**Distance to the site's neighbours and change in volume per atom for point defects in crystals that contain magnesium**

We calculated the distance to the site's neighbours and change in volume per atom of 11 point defects in crystals that contain magnesium with SevenNet-0, using SevenNet 0.13.0. The values are collected below.

```
crystal	crystal structure	defect	mean distance to neighbours (Å)	change in volume (%)
La2MgHfO6	P2_1/c	8.33% N	2.300	1.2
Sr2MgB2O6	C2/m	25% Ge	1.754	4.1
MgSnO3	R32	12.5% Ga	2.068	-1.1
MgCdTe2	R3m	Au-doped, +0.75% biaxial strain in the (0001) plane, cell of 28 atoms	2.746	-0.3
Mg4ZnO5	R-3m	Li-doped, cell of 40 atoms	2.182	-0.4
MgO	rock salt	12.5% Ga	2.229	4.4
Mg2NbAlO6	R3	25% Au	2.466	3.9
MgCdO2	P-4m2	Al-doped, cell of 32 atoms	1.823	-0.6
Mg2AlGa3O8	Cm	12.5% F	2.181	5.1
MgZrTiO5	Amm2	5% N	2.068	0.6
MgPbSeS	Cm	11.1% Cl, −1.6% biaxial strain in the (11-20) plane	2.986	0.5
```

We see no clear link between the change in volume per atom and the distance to the site's neighbours among these crystals. At the two ends of the distance to the site's neighbours range are MgPbSeS with 11.1% Cl, with 2.986 Å, and Sr2MgB2O6 with 25% Ge, with 1.754 Å.